Calculated formation energy, maximum zone-centre phonon frequency without LO shift, volume per atom and Young's modulus of crystals that contain manganese

The table lists the formation energy, maximum zone-centre phonon frequency without LO shift, volume per atom and Young's modulus of 19 crystals that contain manganese. All values were calculated with SevenNet-0 in SevenNet 0.13.0.

<table>
<tr><th>crystal</th><th>formation energy (eV/atom)</th><th>max. phonon at Γ, no LO shift (cm⁻¹)</th><th>volume per atom (Å³)</th><th>Young's modulus (GPa)</th></tr>
<tr><td>LuMnCoSi2 (I-4m2)</td><td>-0.73</td><td>373.75</td><td>14.8</td><td>142.6</td></tr>
<tr><td>VMnAlB2 (Amm2)</td><td>-0.61</td><td>775.79</td><td>9.7</td><td>160.0</td></tr>
<tr><td>TaMnAlRu (F-43m)</td><td>-0.55</td><td>305.24</td><td>14.2</td><td>155.8</td></tr>
<tr><td>SrMnAgAs2 (I-4m2)</td><td>-0.49</td><td>163.93</td><td>22.8</td><td>38.3</td></tr>
<tr><td>MnMo3N4 (P2/m)</td><td>-0.44</td><td>602.61</td><td>9.9</td><td>298.1</td></tr>
<tr><td>MnAl4Ni (I4/mmm)</td><td>-0.38</td><td>332.31</td><td>15.4</td><td>100.7</td></tr>
<tr><td>MnCoB (Cm)</td><td>-0.34</td><td>573.75</td><td>8.9</td><td>227.7</td></tr>
<tr><td>Mn3Al6CoCu2 (P4/mmm)</td><td>-0.33</td><td>358.66</td><td>12.9</td><td>137.8</td></tr>
<tr><td>Ti3NbMn4 (Fmmm)</td><td>-0.30</td><td>271.28</td><td>13.6</td><td>163.8</td></tr>
<tr><td>HfVMnOs (F-43m)</td><td>-0.28</td><td>164.95</td><td>14.9</td><td>64.0</td></tr>
<tr><td>Mg2MnB6 (C2/m)</td><td>-0.27</td><td>901.90</td><td>8.4</td><td>276.0</td></tr>
<tr><td>MnZnNiRh (Pmmm)</td><td>-0.24</td><td>243.91</td><td>13.2</td><td>70.4</td></tr>
<tr><td>Mn2Ni3Pt3 (P4mm)</td><td>-0.18</td><td>244.82</td><td>13.1</td><td>150.3</td></tr>
<tr><td>VMnNi6 (Pmm2)</td><td>-0.18</td><td>292.10</td><td>11.1</td><td>174.9</td></tr>
<tr><td>MnFe2Ni2Pt3 (Pmm2)</td><td>-0.11</td><td>198.78</td><td>13.3</td><td>115.3</td></tr>
<tr><td>MnZnCrAl9 (P-6m2)</td><td>-0.10</td><td>365.17</td><td>15.3</td><td>68.6</td></tr>
<tr><td>MnFeNi9Pt (P4mm)</td><td>-0.04</td><td>271.55</td><td>11.4</td><td>162.7</td></tr>
<tr><td>MnNi5PdPt (Pmmm)</td><td>-0.02</td><td>259.57</td><td>12.3</td><td>157.7</td></tr>
<tr><td>MnCu5 (P2/m)</td><td>0.09</td><td>258.52</td><td>12.0</td><td>96.0</td></tr>
</table>

A higher Young's modulus usually goes with a smaller volume per atom in this table. TaMnAlRu goes against this. Its Young's modulus is higher than that of MnCu5 (155.8 GPa against 96.0 GPa). Yet its volume per atom is larger (14.2 Å³ against 12.0 Å³). Likewise, LuMnCoSi2 does not follow the tendency when set against MnZnNiRh. Its Young's modulus is 142.6 GPa, while MnZnNiRh has 70.4 GPa. So LuMnCoSi2 has the higher Young's modulus. Its volume per atom of 14.8 Å³ is still larger than the 13.2 Å³ of MnZnNiRh.